## Band gap, density and volume per atom across crystals that contain rubidium

Calculated band gap, density and volume per atom for 13 crystals that contain rubidium follow. Method: r2SCAN, program: VASP. Atomic masses were taken from the formulas. They are not calculation output.

```
crystal,mean atomic mass (u),band gap (eV),density (g/cm³),volume per atom (Å³)
RbScTi2O6 (I-42m),32.22,2.319,4.7,11.36
RbNb4O5F (P4/mmm),50.55,0.000,6.3,13.41
Rb2KNbO8 (I-42m),35.91,3.353,3.7,16.05
RbNaBeF4 (P6_3),27.64,7.034,2.8,16.20
CsRb6Na5O12 (Pmm2),39.69,1.781,3.5,18.83
RbO (rock salt),50.73,0.000,3.7,22.83
Rb2Li2SeS (P4mm),49.31,3.193,3.3,24.97
RbAu3S2 (C2/m),123.42,1.679,7.3,28.11
RbIn3Se2 (P6/mmm),97.98,0.000,5.5,29.43
Rb2LuTlCl6 (P4/mmm),76.30,0.731,3.6,35.62
CsRb3Au4 (P4/mmm),147.15,0.594,6.8,35.72
CsRbAu2 (P4/mmm),153.08,0.652,6.9,36.98
RbKSnI6 (Pc),111.63,1.082,4.2,43.69
```

At the top of the volume per atom range is RbKSnI6 with 43.69 Å³. At the bottom is RbScTi2O6 with 11.36 Å³. A larger volume per atom generally goes with a higher mean atomic mass, though not in every case.

RbNaBeF4 and RbNb4O5F go against this tendency. RbNaBeF4 has the larger volume per atom (16.20 Å³ against 13.41 Å³), yet its mean atomic mass is lower: 27.64 u against 50.55 u. A further case runs against the trend. RbAu3S2 has a volume per atom of 28.11 Å³ and a mean atomic mass of 123.42 u, while Rb2LuTlCl6 has 35.62 Å³ and 76.30 u, so Rb2LuTlCl6 has the larger volume per atom of the two, yet its mean atomic mass is lower. The 5 crystals that contain oxygen have a mean volume per atom of 16.50 Å³. The others average 31.34 Å³. Rb2LuTlCl6 (35.62 Å³) and CsRb3Au4 (35.72 Å³) are close in volume per atom, yet their mean atomic mass is 76.30 u and 147.15 u.